This table contains calculated surface energy and mean nearest-neighbour distance for 13 films with (010) faces that contain germanium. Method: PET-OMat-S. Program: UPET.

```
crystal	crystal structure	film	surface energy (J/m²)	mean nearest-neighbour distance (Å)
W2Si3Ge(010)	Amm2	9.2 Å	1.85	2.56
Ta2Si3Ge(010)	Amm2	4.6 Å	1.62	2.56
CoCuSiGe(010)	Pmc2_1	11.5 Å	1.33	2.34
CdGeN2(010)	Pna2_1	13.7 Å	1.32	1.95
Pd2SiGe(010)	Pmc2_1	18.5 Å	1.28	2.47
NiPdGe2(010)	Pmn2_1	11.2 Å	1.27	2.44
Si6GeC(010)	Cm	9.3 Å	1.24	2.12
Pd2Pt4Ge3(010)	Amm2	5.8 Å	1.23	2.52
PdPt5Ge3(010)	Amm2	5.9 Å	1.21	2.52
PtGe(010)	Pnma	5.6 Å	1.02	2.49
Si3GeC4(010)	Cm	7.1 Å	0.96	1.74
GeSnTeS(010)	Cm	6.3 Å	0.32	2.59
Cu2GeSe3(010)	Imm2	5.9 Å	0.26	2.36
```

A relation between mean nearest-neighbour distance and surface energy cannot be made out from these values. W2Si3Ge(010) and GeSnTeS(010) have nearly the same mean nearest-neighbour distance (2.56 Å and 2.59 Å), but their surface energy differs clearly: 1.85 J/m² and 0.32 J/m². Across the table, the mean nearest-neighbour distance ranges from 1.74 Å for Si3GeC4(010) to 2.59 Å for GeSnTeS(010).